# Table of change in volume per atom, maximum atomic spin moment and distance to the site's neighbours for point defects in crystals that contain cobalt

This table gives change in volume per atom, maximum atomic spin moment and distance to the site's neighbours for 12 point defects in crystals that contain cobalt. The values are not measured. They were calculated with PBEsol, using VASP.

| crystal | crystal structure | defect | change in volume (%) | max. spin moment of an atom (μB) | mean distance to neighbours (Å) |
|---|---|---|---|---|---|
| MnCoP | Pnma | 25% B | −4.55 | 2.624 | 2.2298 |
| CoNi3PdPt3 | P-4m2 | 16.7% Cu | −1.80 | 1.883 | 2.6643 |
| Zn11Co2 | I-43m | Ni-doped, cell of 26 atoms | −1.17 | 0.266 | 2.6342 |
| Fe3Co | Pmma | 12.5% Ni | 0.07 | 2.625 | 2.4417 |
| Co | Fd-3m | Ni-doped, cell of 24 atoms | 0.10 | 1.775 | 2.6907 |
| LaCo2P2 | I4/mmm | 10% Ni | 0.21 | 0.508 | 2.2283 |
| FeCo2Si | Heusler | Mn-doped, cell of 32 atoms | 0.22 | 3.054 | 2.4238 |
| InFeCo2 | Heusler | Ni-doped, cell of 32 atoms | 0.34 | 2.822 | 2.5657 |
| ZrCoH3 | Cmcm | 25% Ni | 0.40 | 0.421 | 1.7262 |
| CoNiPt2 | Pmmm | 12.5% Al | 0.57 | 1.929 | 2.6551 |
| AlCoCu | half-Heusler | Cd-doped, cell of 24 atoms | 1.73 | 0.069 | 2.4516 |
| MnFeCo3Ni3 | P4mm | 16.7% Ir | 2.72 | 2.668 | 2.5131 |

Mn-doped FeCo2Si has the largest maximum atomic spin moment, 3.054 μB. Cd-doped AlCoCu has the smallest, 0.069 μB. For these crystals, the maximum atomic spin moment and the change in volume per atom are not related in any obvious way. Averaged over the 4 crystals that contain iron, the maximum atomic spin moment is 2.792 μB. Averaged over the rest, it is 1.184 μB. For MnCoP with 25% B and Fe3Co with 12.5% Ni, the maximum atomic spin moment is 2.624 μB and 2.625 μB, respectively, which is nearly the same. The change in volume per atom is −4.55 % and 0.07 %, which is clearly different.